# Films with (001) faces that contain oxygen: calculated net spin moment per atom, surface energy, density of states near the Fermi level and work function

The net spin moment per atom, surface energy, density of states near the Fermi level and work function shown below for 8 films with (001) faces that contain oxygen were calculated with PBEsol, with every run done in Quantum ESPRESSO 7.5.

| crystal | crystal structure | film | net moment per atom (μB) | surface energy (J/m²) | DOS within 0.2 eV of the Fermi level (states/eV per atom) | work function (eV) |
|---|---|---|---|---|---|---|
| Sr2VO4(001) | I4/mmm | 6.3 Å | 0.10 | 0.687 | 0.399 | 1.767 |
| Sr2CrO4(001) | I4/mmm | 12.6 Å | 0.28 | 0.651 | 0.401 | 2.535 |
| MnO(001) | rock salt | 17.4 Å | 2.29 | 0.633 | 0.475 | 3.051 |
| MoO2(001) | P4_2/mnm | 4.7 Å | 0.00 | 1.494 | 0.336 | 3.179 |
| Mn2CoO3(001) | Immm | 8.9 Å | 1.95 | 1.431 | 0.793 | 3.792 |
| VO2(001) | rutile | 7.0 Å | 0.20 | 1.445 | 0.473 | 4.698 |
| YCrO4(001) | I4_1/a | 5.6 Å | 0.17 | 0.706 | 0.385 | 4.865 |
| MnO2(001) | rutile | 7.1 Å | 0.85 | 2.007 | 0.570 | 5.554 |

There is a general trend for the work function and the surface energy to rise together, although it does not hold for every crystal. Compare YCrO4(001) and MoO2(001). The work function of YCrO4(001) (4.865 eV) is larger than that of MoO2(001) (3.179 eV), but the surface energy of YCrO4(001) (0.706 J/m²) is lower than that of MoO2(001) (1.494 J/m²).